For 11 point defects in crystals that contain hafnium, we calculated the change in volume per atom and distance to the site's neighbours with MACE-MPA-0, using MACE, and gathered the results in the table.

```
crystal    crystal structure                                        defect  change in volume (%)  mean distance to neighbours (Å)
ZrHfTi2N4               C2/m                    Bi-doped, cell of 32 atoms                 4.578                           2.3782
HfO2                P4_2/nmc  25% F, −3% biaxial strain in the (001) plane                 2.502                           2.1646
Hf4CN3                I4/mmm                                       6.67% B                 0.908                           2.3021
HfTi7N8                 C2/m                                       12.5% O                 0.759                           2.2511
HfTi5N6                 C2/m                     O-doped, cell of 24 atoms                 0.575                           2.2528
ZrHfN                 Pmn2_1                     C-doped, cell of 24 atoms                 0.571                           2.2902
HfN                rock salt                                       3.7% Cd                 0.565                           2.3520
Hf2TiC3                 Immm                                       6.67% N                −0.558                           2.2941
Hf4Co7Ge6              Im-3m                                      12.5% Nb                −0.658                           2.7692
Zr3HfO8                I-42m                    Nb-doped, cell of 24 atoms                −0.771                           1.9386
Zr2Hf5N7                Immm                                        20% Ta                −0.906                           2.2717
```

Bi-doped ZrHfTi2N4 has the largest change in volume per atom in the table, at 4.578 %, and Zr2Hf5N7 with 20% Ta the smallest, at −0.906 %. In this set, the distance to the site's neighbours does not follow the change in volume per atom in any obvious way.